We calculated the band gap, density and volume per atom of 14 crystals that contain bromine with PBEsol, using Quantum ESPRESSO 7.5, and collect the results here. The mean atomic mass is not a result of the calculations. It follows directly from the formula.

```json
[
  {"crystal": "Cs2TeBrF6 (Fm-3m)", "band gap (eV)": 0.000, "density (g/cm³)": 3.98, "volume per atom (Å³)": 24.5, "mean atomic mass (u)": 59},
  {"crystal": "Cs2SnI3Br3 (Fmm2)", "band gap (eV)": 0.266, "density (g/cm³)": 4.71, "volume per atom (Å³)": 39.3, "mean atomic mass (u)": 112},
  {"crystal": "Cu2AgBr3 (I-4m2)", "band gap (eV)": 0.302, "density (g/cm³)": 5.52, "volume per atom (Å³)": 23.8, "mean atomic mass (u)": 79},
  {"crystal": "Rb2PdBr6 (Fm-3m)", "band gap (eV)": 0.391, "density (g/cm³)": 4.58, "volume per atom (Å³)": 30.5, "mean atomic mass (u)": 84},
  {"crystal": "Ca2Mg2As2IBr (Pmm2)", "band gap (eV)": 0.990, "density (g/cm³)": 2.98, "volume per atom (Å³)": 33.8, "mean atomic mass (u)": 61},
  {"crystal": "RbAgBr2 (P4/mmm)", "band gap (eV)": 0.996, "density (g/cm³)": 4.77, "volume per atom (Å³)": 30.7, "mean atomic mass (u)": 88},
  {"crystal": "Na3CrBr6 (P-31c)", "band gap (eV)": 1.617, "density (g/cm³)": 3.52, "volume per atom (Å³)": 28.3, "mean atomic mass (u)": 60},
  {"crystal": "InAgBr2 (R3m)", "band gap (eV)": 1.704, "density (g/cm³)": 4.50, "volume per atom (Å³)": 35.3, "mean atomic mass (u)": 96},
  {"crystal": "K3NaBr4 (Pm-3m)", "band gap (eV)": 4.040, "density (g/cm³)": 2.90, "volume per atom (Å³)": 32.9, "mean atomic mass (u)": 57},
  {"crystal": "K4Br3Cl (Im-3m)", "band gap (eV)": 4.180, "density (g/cm³)": 3.07, "volume per atom (Å³)": 29.2, "mean atomic mass (u)": 54},
  {"crystal": "Na3LiBr4 (Pm-3m)", "band gap (eV)": 4.182, "density (g/cm³)": 3.32, "volume per atom (Å³)": 24.7, "mean atomic mass (u)": 49},
  {"crystal": "NaBBr4 (Cmcm)", "band gap (eV)": 4.182, "density (g/cm³)": 3.25, "volume per atom (Å³)": 30.1, "mean atomic mass (u)": 59},
  {"crystal": "KBrO3 (P2_1/m)", "band gap (eV)": 4.240, "density (g/cm³)": 3.02, "volume per atom (Å³)": 18.3, "mean atomic mass (u)": 33},
  {"crystal": "Li2BrCl (Pmc2_1)", "band gap (eV)": 5.166, "density (g/cm³)": 2.41, "volume per atom (Å³)": 22.2, "mean atomic mass (u)": 32}
]
```

The volume per atom spans from 18.3 Å³ for KBrO3 to 39.3 Å³ for Cs2SnI3Br3. As a rule, the volume per atom is larger where the mean atomic mass is higher, with some exceptions. The trend does not hold for Cu2AgBr3 and K3NaBr4. With 79 u against 57 u, Cu2AgBr3 has the higher mean atomic mass, and still its volume per atom, at 23.8 Å³, is smaller than that of K3NaBr4, at 32.9 Å³.